## Volume per atom, formation energy and density calculated for crystals that contain tin

Using CP2K 2026.2 with optB88-vdW, we computed the volume per atom, formation energy and density of 10 crystals that contain tin. The results are listed in the table.

```
crystal    structure  volume per atom (Å³)  formation energy (eV/atom)  density (g/cm³)
Sn5Se7S3        P3m1                 26.26                      -0.339             5.24
ZrSnTe4         P2/m                 33.77                      -0.480             5.90
AgAuPd2Sn       P3m1                 19.86                      -0.096            10.64
Si3Sn5            Cm                 30.33                       0.182             4.64
TiSn2S6        P-3m1                 22.28                      -0.801             3.95
Pt3SnSe8        C2/m                 23.30                      -0.366             7.93
SiSn            R-3m                 28.19                       0.264             4.32
SnPbCl4       Pmn2_1                 27.18                      -1.353             4.76
HgSnS2         P-6m2                 31.44                      -0.197             5.06
SnS             Pnma                 26.68                      -0.620             4.69
```

No clear relation between volume per atom and formation energy could be seen in this table. For SnPbCl4 and SnS, the volume per atom was nearly equal, 27.18 Å³ against 26.68 Å³, yet the formation energy differed clearly, -1.353 eV/atom against -0.620 eV/atom. The volume per atom ranged from 19.86 Å³ for AgAuPd2Sn to 33.77 Å³ for ZrSnTe4.